The table below lists the longitudinal speed of sound, transverse speed of sound and density of 15 crystals that contain vanadium, calculated with PET-OMat-S in UPET.

<table>
<tr><th>crystal</th><th>structure</th><th>longitudinal speed of sound (km/s)</th><th>transverse speed of sound (km/s)</th><th>density (g/cm³)</th></tr>
<tr><td>Li6VPO8</td><td>Pm</td><td>6.897</td><td>4.0</td><td>2.51</td></tr>
<tr><td>Ti2V2Si3Sn</td><td>Pm</td><td>6.388</td><td>3.4</td><td>5.37</td></tr>
<tr><td>Ti2VCN2</td><td>P3m1</td><td>9.326</td><td>5.4</td><td>5.45</td></tr>
<tr><td>Ti2VCr2N5</td><td>Cm</td><td>8.202</td><td>4.6</td><td>5.83</td></tr>
<tr><td>La2VAlO6</td><td>P4/mmm</td><td>6.768</td><td>3.7</td><td>6.38</td></tr>
<tr><td>TiNbVN3</td><td>P3m1</td><td>8.139</td><td>4.3</td><td>6.56</td></tr>
<tr><td>TiV3Cr8</td><td>P-4m2</td><td>6.618</td><td>3.2</td><td>6.69</td></tr>
<tr><td>VMoSi2Ge2</td><td>F222</td><td>6.759</td><td>4.0</td><td>6.78</td></tr>
<tr><td>NbVN2</td><td>P6_3/mmc</td><td>9.279</td><td>5.6</td><td>7.23</td></tr>
<tr><td>ThV2H2</td><td>P6/mmm</td><td>4.326</td><td>2.4</td><td>8.59</td></tr>
<tr><td>Ta2Nb3V2C7</td><td>R3m</td><td>7.585</td><td>4.4</td><td>9.15</td></tr>
<tr><td>TaNbVN3</td><td>P-6m2</td><td>7.806</td><td>4.6</td><td>9.88</td></tr>
<tr><td>Ta4V6GaSi</td><td>P-3m1</td><td>5.155</td><td>2.6</td><td>10.42</td></tr>
<tr><td>Hf2NbVN4</td><td>Cm</td><td>6.213</td><td>3.5</td><td>10.47</td></tr>
<tr><td>Hf2VN3</td><td>P2_1/m</td><td>6.093</td><td>3.4</td><td>11.44</td></tr>
</table>

A higher transverse speed of sound generally goes together with a higher longitudinal speed of sound in this table. Comparing Hf2NbVN4 with TiV3Cr8 gives a counterexample. The transverse speed of sound is higher for Hf2NbVN4 (3.5 km/s against 3.2 km/s), while the longitudinal speed of sound is lower (6.213 km/s against 6.618 km/s). Ti2VCN2 shows the highest longitudinal speed of sound, 9.326 km/s, whereas ThV2H2 shows the lowest, 4.326 km/s.